**Computed volume per atom, minimum optical phonon frequency and elastic constant C13 of selected crystals of four elements**

The table lists the volume per atom, minimum optical phonon frequency and elastic constant C13 of 13 crystals of four elements, calculated with PET-OMat-S in UPET.

| crystal | volume per atom (Å³) | min. optical phonon at Γ (cm⁻¹) | C13 (GPa) |
|---|---|---|---|
| Cd5Hg2TeS6 (R3m) | 27.7 | 19.0 | 32.9 |
| Cd3Hg3TeS5 (P3m1) | 28.1 | 19.2 | 32.8 |
| MgCd4SeS4 (R3m) | 26.3 | 29.4 | 35.5 |
| Hf3Ti3Al2C4 (P-3m1) | 14.1 | 47.6 | 71.7 |
| Al3CuAg3Pt (P4mm) | 15.8 | 47.7 | 91.0 |
| NaLiIn2Te2 (P-3m1) | 29.7 | 54.3 | 4.6 |
| TiAlWC (P-3m1) | 13.7 | 79.4 | 102.7 |
| CaFeCoSb2 (I-4m2) | 20.3 | 80.1 | 61.9 |
| ZrPdRuSi2 (I-4m2) | 15.7 | 101.4 | 105.8 |
| LaMnCoGe2 (I-4m2) | 18.0 | 102.1 | 72.4 |
| TaWMoP3 (P3m1) | 15.0 | 120.5 | 145.6 |
| CoNiMo2Si2 (R-3m) | 14.7 | 124.5 | 160.8 |
| CrFeCo2P2 (P-62m) | 11.1 | 128.0 | 119.1 |

The largest volume per atom in the table is found for NaLiIn2Te2, with 29.7 Å³. The smallest volume per atom is that of CrFeCo2P2, with 11.1 Å³. In general, the elastic constant C13 is lower where the volume per atom is larger. One deviation concerns ZrPdRuSi2 and Hf3Ti3Al2C4: with 15.7 Å³ against 14.1 Å³, ZrPdRuSi2 has the larger volume per atom, yet its elastic constant C13, 105.8 GPa, is higher than the 71.7 GPa of Hf3Ti3Al2C4.